Calculated formation energy and band gap in crystals of space group R3m

Here 6 crystals of space group R3m are listed with formation energy and band gap. These values were calculated in ABINIT with PBE.

```
crystal	formation energy (eV/atom)	band gap (eV)
MgZnSeS	-0.87	0.5
GaAlP2	-0.53	1.6
GaInSbAs	-0.13	0.0
SiGe3	0.02	0.2
SiSn3	0.12	0.0
SiPb3	0.39	0.0
```

Split the table by whether the crystals contain silicon. The 3 that do have a mean band gap of 0.1 eV. The others have a mean of 0.7 eV. A higher formation energy mostly goes with a smaller band gap. This is a tendency, not a strict rule. One exception is GaAlP2. Its formation energy of −0.53 eV/atom exceeds the −0.87 eV/atom of MgZnSeS. Its band gap, 1.6 eV, is nevertheless larger than the 0.5 eV of MgZnSeS.